### Table of crystals with the rock-salt structure with lattice parameter a, elastic constant C12 and Poisson's ratio

Below are lattice parameter a, elastic constant C12 and Poisson's ratio for 10 crystals with the rock-salt structure. All numbers come from our own PBEsol calculations in VASP.

| crystal | a (Å) | C12 (GPa) | Poisson's ratio |
|---|---|---|---|
| LiCl | 5.0607 | 21.04 | 0.22 |
| SrO | 5.1342 | 48.13 | 0.24 |
| GeSb | 5.7340 | 18.07 | 0.28 |
| InC | 4.7668 | 90.54 | 0.30 |
| TaGe | 5.1992 | 46.30 | 0.32 |
| NiS | 4.6549 | 81.27 | 0.34 |
| CuSe | 5.0517 | 58.44 | 0.35 |
| CuBr | 5.2655 | 54.76 | 0.39 |
| SnO | 5.0363 | 75.19 | 0.39 |
| CuCl | 5.0046 | 67.89 | 0.44 |

The lattice parameter a and the elastic constant C12 tend to move in opposite directions: a larger lattice parameter a usually comes with a lower elastic constant C12. Compare CuBr with LiCl: the lattice parameter a of CuBr is larger (5.2655 Å against 5.0607 Å), and still its elastic constant C12 is higher, at 54.76 GPa against 21.04 GPa. GeSb has the largest lattice parameter a in the table, at 5.7340 Å, and NiS the smallest, at 4.6549 Å.